For 8 crystals with the cubic perovskite structure that contain oxygen, the mean nearest-neighbour distance and band gap were calculated with mBEEF using VASP, and the results are given below.

```
crystal	mean nearest-neighbour distance (Å)	band gap (eV)
LaGaO3	2.0968	4.1
BaNbO3	2.2187	0.0
GdGaO3	2.0677	2.3
SrSnO3	2.2061	2.0
KTaO3	2.1614	2.5
SrTiO3	2.1208	2.3
BaScO3	2.2789	0.0
BaTaO3	2.2139	0.0
```

Across the table, the band gap tends to be smaller in crystals whose mean nearest-neighbour distance is larger. KTaO3 and GdGaO3 go against this tendency. The mean nearest-neighbour distance of KTaO3 is larger (2.1614 Å against 2.0677 Å), yet its band gap is larger: 2.5 eV against 2.3 eV. SrSnO3 and BaTaO3 show that a similar mean nearest-neighbour distance need not mean a similar band gap. The mean nearest-neighbour distances are 2.2061 Å and 2.2139 Å, the band gaps 2.0 eV and 0.0 eV.